Calculated maximum shift of a host atom, defect formation energy and outward shift of the neighbours of point defects in crystals that contain tin

Each of the 11 point defects in crystals that contain tin in the table was calculated with PBE in VASP, and the rows give the resulting maximum shift of a host atom, defect formation energy and outward shift of the neighbours.

| crystal | crystal structure | defect | max. shift of a host atom (Å) | defect formation energy (eV) | mean outward shift of neighbours (Å) |
|---|---|---|---|---|---|
| Si2GeSnC2 | P3m1 | C vacancy (next to 1 Si), cell of 23 atoms | 0.112 | 0.659 | -0.09 |
| Tl2SnAs2S6 | P-3 | S vacancy, cell of 32 atoms | 0.401 | 1.135 | -0.35 |
| SiGeSn2 | R3m | Si-on-Ge antisite, cell of 28 atoms | 0.040 | 0.243 | -0.04 |
| WSn3S8 | R-3m | S vacancy (next to 3 Sn), cell of 23 atoms | 0.166 | -0.684 | 0.04 |
| Si2Ge3SnN8 | Pm | N vacancy (site 2 of 8), cell of 27 atoms | 0.461 | 1.667 | -0.14 |
| Au5Sn | R32 | Au vacancy (next to 9 Au and 3 Sn), cell of 23 atoms | 0.106 | 0.185 | -0.06 |
| MgZnSn2O6 | R3 | Mg-on-Zn antisite, cell of 40 atoms | 0.032 | -2.890 | -0.02 |
| Hf2SiSnO8 | Cmm2 | Si-on-Hf antisite (site 1 of 2), cell of 24 atoms | 0.257 | 4.289 | -0.19 |
| Si5Sn3 | P-43m | Si vacancy (next to 1 Si and 3 Sn), cell of 31 atoms | 0.313 | 2.067 | -0.19 |
| Sn3N4 | P6_3/m | N vacancy (site 2 of 2), cell of 27 atoms | 0.149 | 0.786 | -0.10 |
| ZrSnSe4 | Imma | Se-on-Sn antisite, cell of 24 atoms | 0.153 | 1.447 | -0.08 |

No crystal here exceeds the S vacancy in WSn3S8 in outward shift of the neighbours, which reaches 0.04 Å, and none falls below the S vacancy in Tl2SnAs2S6, which comes to -0.35 Å. The defect formation energy and the outward shift of the neighbours move mostly in opposite directions: a higher defect formation energy usually goes with a smaller outward shift of the neighbours. The defect formation energy of the N vacancy in Si2Ge3SnN8 is higher than that of the S vacancy in Tl2SnAs2S6, 1.667 eV compared with 1.135 eV, and still its outward shift of the neighbours is larger: -0.14 Å for the N vacancy in Si2Ge3SnN8, -0.35 Å for the S vacancy in Tl2SnAs2S6. The defect energies are given for neutral defects, with atoms exchanged with the pure elements.